Results for point defects in crystals that contain titanium: maximum shift of a host atom and maximum gap near the Fermi level

Calculated maximum shift of a host atom and maximum gap near the Fermi level are given for 14 point defects in crystals that contain titanium. The calculations used PBEsol and were run in Quantum ESPRESSO 7.5.

<table>
<tr><th>crystal</th><th>crystal structure</th><th>defect</th><th>max. shift of a host atom (Å)</th><th>max. gap near the Fermi level (eV)</th></tr>
<tr><td>TiInF4</td><td>P-43m</td><td>Ti vacancy, cell of 23 atoms</td><td>2.220</td><td>0.98</td></tr>
<tr><td>TiO2</td><td>P4_2/mnm</td><td>C interstitial, cell of 25 atoms</td><td>1.433</td><td>1.59</td></tr>
<tr><td>Ba2HfTiO6</td><td>Amm2</td><td>O interstitial, cell of 31 atoms</td><td>0.744</td><td>2.43</td></tr>
<tr><td>ZrTi3O8</td><td>Cm</td><td>O interstitial, cell of 37 atoms</td><td>0.702</td><td>2.39</td></tr>
<tr><td>TiZnO3</td><td>R-3</td><td>Li interstitial, cell of 41 atoms</td><td>0.335</td><td>2.98</td></tr>
<tr><td>ZrTi2Pb3O9</td><td>Cm</td><td>Zr-on-Ti antisite (5-fold site), cell of 30 atoms</td><td>0.323</td><td>2.16</td></tr>
<tr><td>TiSi3O8</td><td>Cmmm</td><td>O vacancy (site 1 of 3), cell of 23 atoms</td><td>0.284</td><td>1.12</td></tr>
<tr><td>BaTiO3</td><td>Amm2</td><td>Ti vacancy, −2.4% biaxial strain in the (001) plane, cell of 29 atoms</td><td>0.276</td><td>2.43</td></tr>
<tr><td>ZrHf2TiO8</td><td>Pm</td><td>Hf vacancy (site 1 of 2), cell of 23 atoms</td><td>0.248</td><td>1.58</td></tr>
<tr><td>BaTiSi3O9</td><td>P-6c2</td><td>Ti-on-Si antisite, cell of 28 atoms</td><td>0.219</td><td>3.30</td></tr>
<tr><td>CaTiSiO5</td><td>C2/c</td><td>Ti-on-Si antisite, cell of 32 atoms</td><td>0.186</td><td>3.18</td></tr>
<tr><td>ZrHfTi2O8</td><td>P2</td><td>Hf-on-Ti antisite (site 1 of 2), cell of 24 atoms</td><td>0.140</td><td>3.17</td></tr>
<tr><td>TiGeO4</td><td>Cmmm</td><td>O vacancy (next to 2 Ge and 1 Ti), cell of 23 atoms</td><td>0.137</td><td>0.23</td></tr>
<tr><td>Ti2Pt2SiGe</td><td>R3m</td><td>Ti vacancy (site 1 of 2), cell of 23 atoms</td><td>0.045</td><td>0.49</td></tr>
</table>

The Ti-on-Si antisite in BaTiSi3O9 has the largest maximum gap near the Fermi level in this set (3.30 eV). The smallest value is that of the O vacancy in TiGeO4 (0.23 eV). No clear dependence of the maximum shift of a host atom on the maximum gap near the Fermi level can be read from the table.